The values in the following table are the minimum direct gaps of 8 crystals that contain zirconium. I obtained them from LDA calculations carried out in FLEUR MaX-R8.1. The structures used here had been relaxed beforehand with PBE+D3(BJ), not with the method of the calculations themselves. Mean atomic masses are taken from the formula of each crystal. They are not calculated results.

```
crystal    structure  minimum direct gap (eV)  mean atomic mass (u)
ZrS3          P2_1/m                    1.028                  46.9
ZrS2       CdI2 type                    1.305                  51.8
ZrSnS4         P-3m1                    1.383                  56.4
ZrSn2S6        P-3m1                    1.321                  57.9
ZrCdBr2O2       P4mm                    1.209                  65.9
ZrHfS4          C2/m                    0.579                  66.3
ZrHfS4          P2/m                    0.767                  66.3
ZrHf2S6          R-3                    1.342                  71.2
```

In this table the mean atomic mass and the minimum direct gap show no clear relation. The 3 crystals that contain hafnium have a mean minimum direct gap of 0.896 eV. The others average 1.249 eV. I find the largest minimum direct gap for ZrSnS4 and the smallest for ZrHfS4 (C2/m), at 1.383 eV and 0.579 eV respectively.